The table lists density, lattice parameter c and formation energy for 6 crystals of space group I-42m that contain oxygen, calculated with MS2 in VASP 6.6.1.

<table>
<tr><th>crystal</th><th>density (g/cm³)</th><th>c (Å)</th><th>formation energy (eV/atom)</th></tr>
<tr><td>KLaZr2O6</td><td>5.48</td><td>8.4089</td><td>−3.3783</td></tr>
<tr><td>KLaTi2O6</td><td>5.16</td><td>7.8842</td><td>−3.2214</td></tr>
<tr><td>SrCaZr2O6</td><td>4.99</td><td>8.3145</td><td>−3.4579</td></tr>
<tr><td>NaLaTi2O6</td><td>5.10</td><td>7.8234</td><td>−3.2302</td></tr>
<tr><td>CaZr2PbO6</td><td>6.46</td><td>8.3345</td><td>−3.0347</td></tr>
<tr><td>BaCaZr2O6</td><td>5.44</td><td>8.3817</td><td>−3.4572</td></tr>
</table>

- The largest lattice parameter c in the table belongs to KLaZr2O6 (8.4089 Å), the smallest to NaLaTi2O6 (7.8234 Å).
- In general, where the density is higher, the lattice parameter c is larger too.
- Compare KLaTi2O6 (density 5.16 g/cm³, lattice parameter c 7.8842 Å) with SrCaZr2O6 (density 4.99 g/cm³, lattice parameter c 8.3145 Å). Here the crystal with the higher density has the smaller lattice parameter c.